### Results for density and volume per atom of crystals that contain tin

For 7 crystals that contain tin, the density and volume per atom were calculated with PET-MAD-S 1.6 in UPET, and the results are collected in the following table. It should be borne in mind that the mean atomic mass is determined by the chemical formula alone and was not calculated.

```
crystal,mean atomic mass (u),density (g/cm³),volume per atom (Å³)
Si3SnC4 (R3m),31,4.43,11.76
WSn2O5 (C2/m),63,6.24,16.69
LiCu3Sn2 (P-3m1),72,6.71,17.94
CdSn2PbS4 (P4/mmm),86,5.87,24.21
Ge2Sn2Te3S (Pmmm),100,5.96,27.75
BaAg2SnSe4 (I222),98,5.73,28.51
Sn2Sb2Te5 (C2/m),124,6.10,33.82
```

Among the crystals listed, Sn2Sb2Te5 has the largest volume per atom, at 33.82 Å³, whereas the smallest volume per atom, 11.76 Å³, belongs to Si3SnC4. Crystals with a larger volume per atom tend to have a higher mean atomic mass as well. Comparison of BaAg2SnSe4 with Ge2Sn2Te3S shows a departure from this pattern. The volume per atom of BaAg2SnSe4 is larger (28.51 Å³ compared with 27.75 Å³), whereas its mean atomic mass is lower (98 u compared with 100 u).